Crystals of space group Cm: band gap and mean nearest-neighbour distance

For 9 crystals of space group Cm, the band gap and mean nearest-neighbour distance shown below come from calculations with PBEsol, run in VASP.

| crystal | band gap (eV) | mean nearest-neighbour distance (Å) |
|---|---|---|
| Al2GaB2N5 | 2.9 | 1.69 |
| ScGaBN3 | 1.8 | 1.73 |
| B4P3N | 0.3 | 1.78 |
| ZrHf5Al2N2 | 0.0 | 2.35 |
| Al6SbAsP4 | 1.0 | 2.40 |
| Al3GaIn2As6 | 0.6 | 2.48 |
| AlGa3In2Sb3As3 | 0.0 | 2.54 |
| In5As3P2 | 0.0 | 2.58 |
| AlGa2In3Sb6 | 0.0 | 2.71 |

Looking at mean nearest-neighbour distance alone, AlGa2In3Sb6 leads with 2.71 Å, and Al2GaB2N5 trails with 1.69 Å. By and large, the larger the band gap, the smaller the mean nearest-neighbour distance. The tendency has exceptions, among them Al6SbAsP4 and B4P3N. Although the band gap of Al6SbAsP4 is larger, at 1.0 eV against 0.3 eV, its mean nearest-neighbour distance is larger: 2.40 Å against 1.78 Å.

Band gaps calculated with PBEsol usually come out smaller than measured ones.